This table covers 8 crystals that contain magnesium. Their volume per atom and Fermi velocity come from TPSS calculations run in VASP 6.6.1. Of the quantities shown, the mean atomic mass is the one set by the formula alone.

| crystal | structure | volume per atom (Å³) | mean atomic mass (u) | mean Fermi velocity (×10⁵ m/s) |
|---|---|---|---|---|
| MgCuSn | half-Heusler | 19.8 | 68.9 | 10.14 |
| MgAg | CsCl type | 18.2 | 66.1 | 12.66 |
| YMg | CsCl type | 27.2 | 56.6 | 3.04 |
| MgZnSn | half-Heusler | 21.8 | 69.5 | 9.06 |
| MgGaAgPt | F-43m | 16.2 | 99.2 | 10.29 |
| MgAgSn | half-Heusler | 22.9 | 83.6 | 10.02 |
| MgAuSn | half-Heusler | 22.6 | 113.3 | 10.10 |
| MgAg3 | Cu3Au type | 17.5 | 87.0 | 12.77 |

Crystals with a higher Fermi velocity mostly have a smaller volume per atom. MgAg and MgGaAgPt run against this tendency: MgAg has the higher Fermi velocity (12.66 ×10⁵ m/s against 10.29 ×10⁵ m/s), yet its volume per atom is larger, 18.2 Å³ against 16.2 Å³.

Replacing one element by the next heavier one in its group does not shift the Fermi velocity steadily: MgCuSn 10.14 ×10⁵ m/s, MgAgSn 10.02 ×10⁵ m/s, MgAuSn 10.10 ×10⁵ m/s. The 4 crystals that contain silver have a mean Fermi velocity of 11.43 ×10⁵ m/s, the others one of 8.09 ×10⁵ m/s.